The following values are calculated, not measured: minimum optical phonon frequency and shear modulus for 16 crystals of space group Cm, obtained with SevenNet-0 in SevenNet. The mean atomic mass is not a result of the calculations. It follows directly from the formula.

```
crystal      mean atomic mass (u)  min. optical phonon at Γ (cm⁻¹)  shear modulus (GPa)
GePb4C3                     117.2                            15.62                   11
Cd4TeSeS2                    90.0                            34.89                   12
SnPb2SeS2                   112.7                            22.72                   12
AlGaIn2Sb4                  101.7                            41.12                   13
AlGa2InSb4                   96.0                            41.94                   14
Al2Ga2Sb3As                  79.2                            52.58                   19
Si5Ge3PbC3                   50.1                            41.16                   26
AlGa4P5                      46.1                            82.68                   28
Al7As2P3N2                   32.8                            84.77                   34
TaSi5Ge3C3                   47.9                            66.86                   35
Y3Al3In2N8                   43.1                            54.54                   39
Al3Co2Ag                     51.1                            91.86                   46
Hf2TaNi2Si3                  92.4                            51.44                   49
Sc3NiBC3                     30.1                           125.14                   56
TiSiN2O                      24.0                           134.51                   58
ZrTa5Si3C3                   93.0                            71.62                   68
```

At the upper end of the shear modulus values is ZrTa5Si3C3 with 68 GPa. At the lower end is GePb4C3 with 11 GPa. On the whole, the minimum optical phonon frequency follows the shear modulus: where the shear modulus is higher, the minimum optical phonon frequency is usually higher too.

An exception is Hf2TaNi2Si3: its shear modulus (49 GPa) is higher than that of AlGa4P5 (28 GPa), yet its minimum optical phonon frequency (51.44 cm⁻¹) is lower than that of AlGa4P5 (82.68 cm⁻¹). Of the crystals listed, 3 contain tantalum. Their mean shear modulus is 51 GPa, while the others have a mean of 28 GPa.